Band gap, ionisation energy and surface energy of films that contain zirconium

A table of 17 films that contain zirconium is given below, with the band gap, ionisation energy and surface energy of each. These quantities were computed with r2SCAN, and VASP was used for the calculations.

| crystal | crystal structure | film | band gap (eV) | ionisation energy (eV) | surface energy (J/m²) |
|---|---|---|---|---|---|
| Cs2ZrI6(111) | Fm-3m | 13.3 Å | 2.2 | 5.901 | 0.1 |
| ZrSeO(100) | P4/nmm | 3.6 Å | 1.6 | 5.913 | 0.4 |
| SrZrO2(11-20) | R3m | 5.5 Å | 0.2 | 2.697 | 0.5 |
| BaZrS3(100) | Pnma | 14.2 Å | 1.5 | 6.137 | 0.6 |
| ZrGeTe4(110) | Cmc2_1 | 11.6 Å | 0.6 | 4.866 | 0.6 |
| Zr2HfS6(0001) | P-3m1 | 8.7 Å | 1.0 | 5.686 | 0.7 |
| ZrSe2(100) | Pca2_1 | 10.0 Å | 1.1 | 4.351 | 0.8 |
| ZrHfTi2O8(010) | Imm2 | 10.1 Å | 2.2 | 7.434 | 1.0 |
| ZrHfO4(010) | Pmmn | 3.6 Å | 4.2 | 6.421 | 1.1 |
| ZrSiGe2O8(100) | Cmmm | 9.3 Å | 1.5 | 7.153 | 1.1 |
| ZrO2(101) | P4_2/nmc | 5.9 Å | 4.1 | 6.908 | 1.2 |
| ZrSO(101) | P4/nmm | 9.3 Å | 1.7 | 5.612 | 1.4 |
| ZrSiO4(110) | I4_1/amd | 7.0 Å | 4.6 | 8.104 | 1.4 |
| ZrSiC2(11-20) | R3m | 6.6 Å | 0.9 | 3.615 | 1.4 |
| ZrGeO4(101) | I4_1/a | 8.8 Å | 3.9 | 6.359 | 1.7 |
| ZrCoSb(110) | half-Heusler | 8.6 Å | 0.2 | 4.054 | 1.9 |
| ZrTiO4(001) | P2_1 | 10.2 Å | 3.0 | 4.218 | 2.6 |

The table can be split into the 10 crystals that contain oxygen and the rest. The mean band gap is 2.7 eV for the first group and 1.1 eV for the second. In general, the ionisation energy tends to be higher where the band gap is larger. This is a tendency, not a strict rule. An exception to this tendency is formed by ZrTiO4(001) and BaZrS3(100). The band gap of ZrTiO4(001) is larger (3.0 eV against 1.5 eV), yet its ionisation energy (4.218 eV) is lower than that of BaZrS3(100) (6.137 eV).